Band gaps of crystals that contain zinc

The table holds calculated band gaps of 8 crystals that contain zinc. Method: WC. Program: SIESTA. Before these calculations, the structures had been relaxed with LDA. The column for mean atomic mass is not a result of the calculations. It is taken from the formula.

| crystal | band gap (eV) | mean atomic mass (u) |
|---|---|---|
| Zn3SeS2 (Cc) | 2.2 | 56.54 |
| MgZn3CdS5 (R3m) | 1.9 | 49.32 |
| Zn3Cd2Se2S3 (R3m) | 1.4 | 67.51 |
| MgZn3O4 (P3m1) | 1.3 | 35.56 |
| ZnCd2Hg3Te6 (Cm) | 0.2 | 138.13 |
| ZnCdNi4O8 (F-43m) | 0.0 | 38.61 |
| Mn4Zn3Pd (Im-3m) | 0.0 | 65.29 |
| ZnNi2O4 (spinel) | 0.0 | 35.25 |

3 crystals contain sulfur. Their mean band gap is 1.8 eV. For the others it is 0.3 eV. In this table, the mean atomic mass does not follow the band gap in any clear way.